Listed below are 15 point defects in crystals that contain nitrogen with their maximum atomic spin moment and maximum gap near the Fermi level, all calculated with LDA using VASP 6.6.1. All crystal structures had previously been relaxed using PBE.

```
crystal,crystal structure,defect,max. spin moment of an atom (μB),max. gap near the Fermi level (eV)
Ge5SnN8,Pm,"Ge vacancy (site 1 of 5), cell of 27 atoms",0.668,0.70
Si3N4,I-43d,"Si vacancy, cell of 27 atoms",0.427,3.34
AlB2N3,Cmc2_1,"N interstitial, cell of 49 atoms",0.420,3.26
InAlN2,Pmn2_1,"In vacancy, cell of 31 atoms",0.398,0.80
Si3Ge3N8,P-6,"C-doped, cell of 28 atoms",0.342,1.51
Mg2SiGeN4,Pc,"C-doped, cell of 32 atoms",0.313,2.53
AlN,wurtzite,"C-doped, cell of 48 atoms",0.268,3.42
NaYZnN2,I4mm,"Au-doped, cell of 25 atoms",0.259,0.75
Al5GaN6,Cm,"H interstitial, cell of 37 atoms",0.237,2.66
Ti2N2O,Cmc2_1,"N interstitial, cell of 31 atoms",0.206,0.67
Hf5SiN8,F-43m,"Hf vacancy (4-fold site), cell of 27 atoms",0.173,1.10
BN,I-4m2,"N vacancy, −2% biaxial strain in the (001) plane, cell of 31 atoms",0.109,2.98
Ge2SiN4,R3m,"Si vacancy (4-fold site), cell of 27 atoms",0.102,2.06
Sc2AlN3,P-3m1,"Sc vacancy (site 3 of 3), cell of 47 atoms",0.080,0.62
Si5GeN8,R-3m,"Si vacancy (6-fold site), cell of 27 atoms",0.002,1.59
```

C-doped AlN has the largest maximum gap near the Fermi level in the set, 3.42 eV, while the Sc vacancy in Sc2AlN3 has the smallest maximum gap near the Fermi level, 0.62 eV. The maximum gap near the Fermi level and the maximum atomic spin moment appear unrelated across these crystals.